### Table of formation energy, density and mean nearest-neighbour distance for crystals of space group Pm that contain oxygen

Calculations with PBE in VASP gave the formation energy, density and mean nearest-neighbour distance shown below for 14 crystals of space group Pm that contain oxygen. Unlike the other columns, the mean atomic mass is fixed by the formula alone.

| crystal | formation energy (eV/atom) | density (g/cm³) | mean atomic mass (u) | mean nearest-neighbour distance (Å) |
|---|---|---|---|---|
| Li5In3O4 | -1.2494 | 3.95 | 36.9 | 1.932 |
| MgCuO2 | -1.4788 | 4.01 | 30.0 | 1.953 |
| Cu2H2SO | -0.2900 | 4.13 | 29.5 | 1.487 |
| Hf4Te3SO20 | -1.9869 | 4.82 | 51.7 | 1.797 |
| MgZn6CdO8 | -1.5227 | 5.28 | 41.1 | 2.011 |
| NbMn2MoO8 | -2.0140 | 5.34 | 35.6 | 1.928 |
| TiSiSn2O8 | -2.1457 | 5.57 | 36.8 | 1.930 |
| CrW2TeO12 | -1.5862 | 5.59 | 46.2 | 1.806 |
| AlGa2InCu2O8 | -1.5172 | 5.66 | 38.3 | 1.950 |
| ZrHfGe2O8 | -2.4910 | 6.30 | 45.2 | 1.851 |
| Co2Sb2SO | -0.3441 | 7.09 | 68.2 | 2.219 |
| ZrHfNb2O8 | -2.9706 | 7.14 | 48.6 | 2.083 |
| SrZrHfPbO6 | -2.9362 | 7.51 | 66.1 | 2.161 |
| TiIr2WO8 | -1.6209 | 9.25 | 62.0 | 1.957 |

The density ranges from 3.95 g/cm³ for Li5In3O4 to 9.25 g/cm³ for TiIr2WO8. The density and the mean atomic mass tend to rise together. Where the density is higher, the mean atomic mass is mostly higher. One exception is AlGa2InCu2O8 against Hf4Te3SO20: AlGa2InCu2O8 has the higher density (5.66 g/cm³ against 4.82 g/cm³), yet its mean atomic mass is lower (38.3 u against 51.7 u). The heavier atoms of Hf4Te3SO20 would raise its density. Its volume per atom of 17.8 Å³, against 11.2 Å³ for AlGa2InCu2O8, lowers it by more. Density being mean atomic mass divided by volume per atom, Hf4Te3SO20 ends up the less dense crystal.

Expect slightly high volumes and slightly low densities from PBE, compared with measurement.